### Results for films that contain nitrogen: minimum direct gap and ionisation energy

Each row of the table is one of 8 films that contain nitrogen. The columns give the minimum direct gap and ionisation energy. All entries were obtained with LDA in CP2K 2026.2. Before these calculations, all structures were relaxed with PBE.

```
crystal            crystal structure    film  minimum direct gap (eV)  ionisation energy (eV)
AlGaPN(11-20)                   P3m1   5.2 Å                    1.524                    5.54
Sc3Al2N5(010)                   Immm   4.4 Å                    0.990                    4.17
Sc5AlN6(100)                    C2/m   6.7 Å                    0.360                    3.70
BN(110)                  zinc blende  16.7 Å                    2.859                    7.09
GaAlN2(11-20)                   R-3m   8.9 Å                    0.390                    5.01
MgGeN2(010)                   Pna2_1  13.3 Å                    2.103                    5.79
AlGaIn3As3N2(010)                 Cm   5.8 Å                    0.519                    5.13
Al2GaInN4(11-20)                P3m1   8.1 Å                    1.250                    5.76
```

Sorted by ionisation energy, the table starts with Sc5AlN6(100) at 3.70 eV. It ends with BN(110) at 7.09 eV. In most pairs of crystals, the one with the larger minimum direct gap also has the higher ionisation energy. Compare AlGaPN(11-20) with Al2GaInN4(11-20). AlGaPN(11-20) has the larger minimum direct gap of the two, 1.524 eV against 1.250 eV. Its ionisation energy is still lower, 5.54 eV against 5.76 eV. This pair is an exception.